The table below lists the maximum shift of a host atom and outward shift of the neighbours of 12 indium vacancies, all calculated with PBEsol in VASP.

```
crystal     crystal structure                                                                                        defect  max. shift of a host atom (Å)  mean outward shift of neighbours (Å)
In4SbP3                  Amm2                                           In vacancy (next to 3 P and 1 Sb), cell of 31 atoms                            2.3                                -0.638
Al5In3Sb8                  Pm                                                    In vacancy (site 3 of 3), cell of 31 atoms                            0.5                                -0.437
AlIn2Sb2As               P3m1  In vacancy (next to 1 As and 3 Sb), +2% biaxial strain in the (0001) plane, cell of 23 atoms                            0.4                                -0.428
AlGaIn2As4                R3m                                                    In vacancy (site 1 of 2), cell of 31 atoms                            0.4                                -0.339
GaIn4As3P2                R3m                                                    In vacancy (site 4 of 4), cell of 29 atoms                            0.5                                -0.285
LiInSe2                 I-42d                                                                  In vacancy, cell of 31 atoms                            4.1                                -0.263
In5As3P2                  R3m                                                    In vacancy (site 5 of 5), cell of 29 atoms                            0.3                                -0.186
In3Ag2                  P-3m1                                                   In vacancy (11-fold site), cell of 29 atoms                            0.3                                -0.088
InTe                rock salt                                                                  In vacancy, cell of 31 atoms                            0.0                                 0.015
In3AsP2                 P-3m1                                           In vacancy (next to 3 As and 3 P), cell of 23 atoms                            0.1                                 0.035
In3Ni2                  P-3m1                                                    In vacancy (6-fold site), cell of 29 atoms                            0.2                                 0.067
AlInCu2O4                R-3m                                                                  In vacancy, cell of 31 atoms                            0.2                                 0.087
```

Crystals with a larger outward shift of the neighbours mostly have a smaller maximum shift of a host atom, though not in every case. A case that breaks the pattern is the In vacancy in LiInSe2. Its outward shift of the neighbours is larger than that of the In vacancy in AlIn2Sb2As (-0.263 Å vs. -0.428 Å), and still its maximum shift of a host atom is larger, 4.1 Å against 0.4 Å for the In vacancy in AlIn2Sb2As. At the top end for outward shift of the neighbours is the In vacancy in AlInCu2O4 with 0.087 Å. At the bottom is the In vacancy in In4SbP3 with -0.638 Å. For the 3 crystals that contain antimony, the mean outward shift of the neighbours is -0.501 Å. For all the others it is -0.106 Å.